None of the numbers in this table were measured. They are the formation energy, density of states near the Fermi level and volume per atom of 13 crystals of space group Pmmm, computed with PBEsol in Quantum ESPRESSO.

| crystal | formation energy (eV/atom) | DOS within 0.2 eV of the Fermi level (states/eV per atom) | volume per atom (Å³) |
|---|---|---|---|
| AlIn3As4 | 0.052 | 0.4 | 22.0 |
| InNiAu2 | -0.093 | 0.6 | 16.0 |
| Hf4AlGa3 | -0.421 | 0.7 | 17.9 |
| HfTiV2Si4 | -0.433 | 0.6 | 14.1 |
| Ti3TaSi2Ge2 | -0.472 | 0.6 | 15.2 |
| ZrTi2VSi4 | -0.528 | 0.6 | 14.6 |
| ZrTi2NbSi4 | -0.549 | 0.5 | 15.3 |
| Zn2PdPt | -0.579 | 0.2 | 13.8 |
| HfTi3Si4 | -0.580 | 0.6 | 14.9 |
| ZrTiSiGe | -0.592 | 0.5 | 16.5 |
| Nb4P3C | -0.597 | 0.6 | 14.7 |
| Zr2GaRh | -0.628 | 0.9 | 17.5 |
| Ti2INF2 | -2.086 | 0.4 | 15.3 |

No crystal here exceeds AlIn3As4 in volume per atom, which reaches 22.0 Å³, and none falls below Zn2PdPt, at 13.8 Å³. Among these crystals, no consistent link between the volume per atom and the formation energy stands out. Although Ti3TaSi2Ge2 and Ti2INF2 share almost the same volume per atom, 15.2 Å³ and 15.3 Å³, the formation energy of Ti3TaSi2Ge2 is -0.472 eV/atom and that of Ti2INF2 is -2.086 eV/atom.